Calculated electron affinity and band gap for sheets that contain oxygen

Listed here are 6 sheets that contain oxygen, each with its electron affinity and band gap as calculated in VASP 6.6.1 at the PBE+rVV10L level. Before these calculations, all structures were relaxed with PBE+D3(BJ).

```
crystal      form  electron affinity (eV)  band gap (eV)
SnO2     3 layers                    6.22           2.05
PbO      2 layers                    2.42           2.33
SbBrO    2 layers                    5.07           1.56
SnO      2 layers                    3.57           1.01
NaBH4O4  2 layers                    1.24           4.59
MgH2O2   5 layers                    1.12           3.33
```

Looking at the band gap, the values span from 1.01 eV for SnO to 4.59 eV for NaBH4O4. Sorting the table by electron affinity shows the band gap mostly falling, so crystals with a larger electron affinity usually have a smaller band gap. The tendency does not hold for SnO2 and SnO. Although the electron affinity of SnO2 is larger (6.22 eV against 3.57 eV), its band gap is larger than that of SnO (2.05 eV against 1.01 eV).